## Table of elastic constant C44, estimated Vickers hardness, elastic constant C33 and elastic constant C11 for crystals that contain phosphorus

I have now computed elastic constant C44, estimated Vickers hardness, elastic constant C33 and elastic constant C11 for 10 crystals that contain phosphorus with SevenNet-l3i5, running SevenNet, and the results are collected in the following table.

| crystal | C44 (GPa) | estimated Vickers hardness (GPa) | C33 (GPa) | C11 (GPa) |
|---|---|---|---|---|
| Al3AsP2 (P3m1) | 32.7 | 5.7 | 146.9 | 143 |
| Ga3AsP2 (P3m1) | 31.6 | 5.4 | 127.1 | 123 |
| AlGa4AsP4 (R3m) | 32.9 | 5.7 | 136.6 | 131 |
| InP (wurtzite) | 32.1 | 5.3 | 109.3 | 112 |
| Al4Sb2AsP (R3m) | 23.2 | 3.9 | 105.3 | 91 |
| Ga6As5P (P3m1) | 27.5 | 4.7 | 115.5 | 108 |
| Al4GaSb3P2 (R3m) | 22.7 | 3.8 | 101.2 | 90 |
| In4Sb3P (P-4m2) | 18.6 | 2.4 | 60.5 | 63 |
| AlInSbP (P3m1) | 21.0 | 3.7 | 103.3 | 79 |
| In3AsP2 (P3m1) | 26.6 | 4.4 | 103.2 | 97 |

On the whole, a higher estimated Vickers hardness is mostly found in the crystals whose elastic constant C11 is higher. For the series Al3AsP2 5.7 GPa, Ga3AsP2 5.4 GPa, In3AsP2 4.4 GPa, in which a single element moves down its group, each step gives a smaller value of estimated Vickers hardness. For the 4 entries that contain antimony, I get a mean estimated Vickers hardness of 3.5 GPa. The other crystals give a mean of 5.2 GPa.